Table of formation energy and volume per atom for crystals of space group R3m

For 13 crystals of space group R3m, the formation energy and volume per atom were calculated with rSCAN using VASP, and the results are given in the following table.

| crystal | formation energy (eV/atom) | volume per atom (Å³) |
|---|---|---|
| MgSnSeC | 0.3048 | 21.81 |
| SiGe5Sn4 | 0.1114 | 27.47 |
| GeTe | -0.0343 | 28.17 |
| Al3GaSb2As2 | -0.3718 | 26.12 |
| Al3Ga2As3P2 | -0.5968 | 21.83 |
| Al3GaAs2P2 | -0.6450 | 21.58 |
| Tl3AsO3 | -0.9565 | 21.02 |
| Ti2InN | -1.2178 | 14.31 |
| Ti2AlN | -1.3026 | 13.07 |
| Ti2GaN | -1.3366 | 12.91 |
| AlBiO3 | -1.8621 | 12.78 |
| MgZnO2 | -2.2974 | 11.77 |
| BaSrTi2O6 | -3.4574 | 12.41 |

The volume per atom ranged from 11.77 Å³ for MgZnO2 to 28.17 Å³ for GeTe. The table showed a tendency for the formation energy to be higher in crystals where the volume per atom was larger. One exception was GeTe, whose volume per atom of 28.17 Å³ was larger than the 21.81 Å³ of MgSnSeC, while its formation energy, -0.0343 eV/atom, was lower than that of MgSnSeC, 0.3048 eV/atom. The series Ti2AlN 13.07 Å³, Ti2GaN 12.91 Å³, Ti2InN 14.31 Å³ differed only in one element, taken from successive rows of the same group, yet the volume per atom went up at some steps and down at others. A mean volume per atom of 13.18 Å³ was found for the 4 crystals that contain titanium, against 21.39 Å³ for the rest. These calculations did not show whether all of the crystals could actually be made, and some of them existed only on paper.